**Calculated band gap and volume per atom of crystals of space group R3m that contain phosphorus**

For 11 crystals of space group R3m that contain phosphorus, the band gap and volume per atom were calculated with r2SCAN using VASP 6.6.1, and the results are collected in the table below. The calculations do not produce the mean atomic mass, which is determined by the formula of each crystal.

| crystal | band gap (eV) | mean atomic mass (u) | volume per atom (Å³) |
|---|---|---|---|
| Ga3B2P4N | 0.000 | 36.9 | 15.0 |
| In5SbAs2P2 | 0.000 | 90.8 | 28.6 |
| Ga5SbP2N2 | 0.000 | 56.0 | 18.1 |
| SbP | 0.000 | 76.4 | 23.6 |
| AsP | 0.000 | 52.9 | 19.7 |
| B5Sb2P3 | 0.423 | 39.0 | 14.2 |
| InBSbP | 0.684 | 69.6 | 21.9 |
| Al2SbP | 0.825 | 51.7 | 24.8 |
| Rb4ZnAsP | 1.018 | 73.3 | 39.7 |
| Al4GaP5 | 1.825 | 33.3 | 20.4 |
| AlGa4P5 | 1.857 | 46.1 | 20.3 |

- At 39.7 Å³, the volume per atom of Rb4ZnAsP is the largest in the set. At the other end, B5Sb2P3 has a volume per atom of 14.2 Å³.
- On the whole, the volume per atom tends to rise with the mean atomic mass.
- For Ga5SbP2N2 and Al4GaP5 the pattern is reversed: Ga5SbP2N2 has the higher mean atomic mass (56.0 u vs 33.3 u) but the smaller volume per atom (18.1 Å³ vs 20.4 Å³).
- The 3 crystals that contain arsenic have a mean volume per atom of 29.3 Å³, compared with 19.8 Å³ for the rest.

The calculations cannot confirm that all of these crystals can be made. Some have so far been described only on paper.